# Lattice parameter b and lattice parameter a of crystals of space group Pmmm that contain carbon

Calculations with r2SCAN in GPAW were performed for 10 crystals of space group Pmmm that contain carbon, and the resulting lattice parameter b and lattice parameter a are collected in the table below.

| crystal | b (Å) | a (Å) |
|---|---|---|
| ZrNb3C4 | 4.53 | 3.202 |
| HfTi3C4 | 4.83 | 3.187 |
| ZrTa3C4 | 4.51 | 3.193 |
| Ta3VC4 | 4.41 | 3.117 |
| ZrHf3C4 | 4.66 | 3.297 |
| Zr2CN | 4.64 | 3.290 |
| HfTi3C2N2 | 4.35 | 3.102 |
| Ta3NbC4 | 4.47 | 3.159 |
| Ta3WC4 | 4.44 | 3.133 |
| TaNb3C4 | 4.47 | 3.164 |

The largest lattice parameter a in the table is found for ZrHf3C4 (3.297 Å), the smallest for HfTi3C2N2 (3.102 Å). For most entries, a larger lattice parameter b is accompanied by a larger lattice parameter a. An exception is found in HfTi3C4 and ZrNb3C4: HfTi3C4 has the larger lattice parameter b of the two (4.83 Å against 4.53 Å), yet its lattice parameter a is smaller than that of ZrNb3C4 (3.187 Å against 3.202 Å). The 4 crystals that contain zirconium have a mean lattice parameter a of 3.245 Å, the others one of 3.144 Å.